## Volume per atom, density and minimum optical phonon frequency in a set of crystals that contain copper

Using MACE at the MACE-MPA-0 level, I obtained the volume per atom, density and minimum optical phonon frequency for 14 crystals that contain copper, as tabulated below.

```
crystal              volume per atom (Å³)  density (g/cm³)  min. optical phonon at Γ (cm⁻¹)
TiCoCuPt (Pmmm)                     13.27            11.43                            138.1
Co7Cu (C2/m)                        11.05             8.94                            130.5
CuPdSn2 (Pnnm)                      20.13             8.40                             42.6
La2CuAgAs4 (P-4m2)                  21.93             7.09                           −154.9
Ti3Al4Co3Cu2 (C222)                 13.70             5.61                            −45.5
AlCuO2 (P4mm)                       11.58             4.39                           −262.4
Co3Cu (C2/m)                        11.20             8.91                            125.3
Cu2Ag2BrCl3 (Pmm2)                  20.47             5.36                            −89.8
Cu2GePbSe2S2 (C2)                   22.75             5.74                             33.3
NaInCu2O4 (Amm2)                    12.12             5.63                           −161.7
ZnCdCu2O4 (Pmm2)                    10.87             7.04                           −148.5
CuPtRuMo9 (P4mm)                    15.28            11.08                             47.1
LaMnCu (Imma)                       18.92             7.53                             42.6
Al3NiCuRh (Amm2)                    13.30             6.37                            106.5
```

I observe a tendency for the density to increase along with the minimum optical phonon frequency, with some exceptions. Compare Ti3Al4Co3Cu2 and La2CuAgAs4. The minimum optical phonon frequency of Ti3Al4Co3Cu2 is higher (−45.5 cm⁻¹ against −154.9 cm⁻¹), but its density is lower (5.61 g/cm³ against 7.09 g/cm³), contrary to the tendency. The 3 crystals that contain oxygen have a mean minimum optical phonon frequency of −190.9 cm⁻¹, against 34.2 cm⁻¹ for the rest.

Negative entries in the table denote imaginary phonon frequencies, and where I find one, the structure is not stable in this form. Whether all of these crystals can actually be made is not addressed by the calculations, and some of them exist only on paper.